**Results for crystals of space group R3 that contain lead: band gap and lattice parameter a**

For 7 crystals of space group R3 that contain lead I calculated the band gap and lattice parameter a with LDA, using VASP. The results are in the table.

```
crystal,band gap (eV),a (Å)
Fe3RuPb4,0.000,7.6488
Fe4Si3Pb,0.000,6.4318
La2SnPbO6,2.547,5.9696
SnPbBi2O6,2.042,5.9686
HfPbBi2O6,2.053,5.9590
TiPbBi2O6,1.870,5.8527
Ru2SnPbO6,0.000,5.6423
```

The lattice parameter a ranged from 5.6423 Å for Ru2SnPbO6 up to 7.6488 Å for Fe3RuPb4. I could not see any clear link between the lattice parameter a and the band gap in these results. The 3 crystals that contain tin had a mean lattice parameter a of 5.8602 Å, against 6.4731 Å for the rest.

LDA usually gives band gaps below those found in measurements. Some of these crystals exist only on paper, and calculations like these did not tell whether all of them can be made.